Crystals that contain cobalt, with calculated volume per atom and density

Values of volume per atom and density for 12 crystals that contain cobalt. They were calculated in SevenNet with SevenNet-l3i5. The mean atomic mass is not a calculated result. It follows from the formula.

| crystal | structure | volume per atom (Å³) | density (g/cm³) | mean atomic mass (u) |
|---|---|---|---|---|
| Mg3CoSi2O8 | Pmc2_1 | 10.748 | 3.49 | 22.57 |
| FeCo2Ni | Pmm2 | 11.047 | 8.73 | 58.10 |
| Sr2MnCoO6 | Fm-3m | 11.839 | 5.40 | 38.51 |
| VCoSi | Pnma | 12.067 | 6.33 | 45.99 |
| Co3Ir | P-6m2 | 12.191 | 12.57 | 92.25 |
| Al2CoNiRu2 | Cmmm | 12.582 | 8.22 | 62.29 |
| HfCoNiSi2 | Cccm | 13.528 | 8.65 | 70.46 |
| CoNiPd2Si4 | Pm | 13.590 | 6.76 | 55.35 |
| Co2PtIr2Ru | Pm | 13.618 | 16.23 | 133.08 |
| CoPt3Si4 | Pm | 14.396 | 10.91 | 94.56 |
| CaZrMn2Co2 | Imm2 | 14.806 | 6.71 | 59.84 |
| ScTaFeCo | P4mm | 14.829 | 9.54 | 85.17 |

A higher mean atomic mass mostly goes with a larger volume per atom in this table. An example that breaks the trend is Co3Ir, whose mean atomic mass of 92.25 u is higher than the 59.84 u of CaZrMn2Co2, but whose volume per atom of 12.191 Å³ is smaller than the 14.806 Å³ of CaZrMn2Co2.